Calculations with r2SCAN in VASP supply the maximum atomic spin moment and distance to the site's neighbours of 11 point defects in crystals that contain chromium, and these values make up the table below.

```
crystal    crystal structure                      defect  max. spin moment of an atom (μB)  mean distance to neighbours (Å)
CaCrF4                I4/mcm   O-doped, cell of 24 atoms                             3.741                            1.900
Cr2CdSe4              spinel  Fe-doped, cell of 28 atoms                             3.385                            2.472
Rb3Cr2Cl9           P6_3/mmc  Ta-doped, cell of 28 atoms                             3.333                            2.438
NaCrSe2                 R-3m  Cd-doped, cell of 28 atoms                             3.280                            2.904
Ti3CrN4                Pm-3m                      25% Cl                             3.227                            2.281
Cr2CdS4               spinel  Sb-doped, cell of 28 atoms                             3.189                            2.585
LaCrO3                  R-3c  Co-doped, cell of 40 atoms                             2.946                            2.000
MgCr2O4             I4_1/amd  Zn-doped, cell of 28 atoms                             2.835                            1.963
CrClO                      –                25% N, sheet                             2.794                            1.966
CrO2                P4_2/mnm  Sb-doped, cell of 24 atoms                             2.385                            1.966
CrSi2                 P6_222  Re-doped, cell of 27 atoms                             0.563                            2.554
```

No clear tendency links the maximum atomic spin moment with the distance to the site's neighbours in this set of crystals. The maximum atomic spin moment hardly distinguishes Cd-doped NaCrSe2 (3.280 μB) from Ti3CrN4 with 25% Cl (3.227 μB). The distance to the site's neighbours, however, does: 2.904 Å for Cd-doped NaCrSe2, 2.281 Å for Ti3CrN4 with 25% Cl.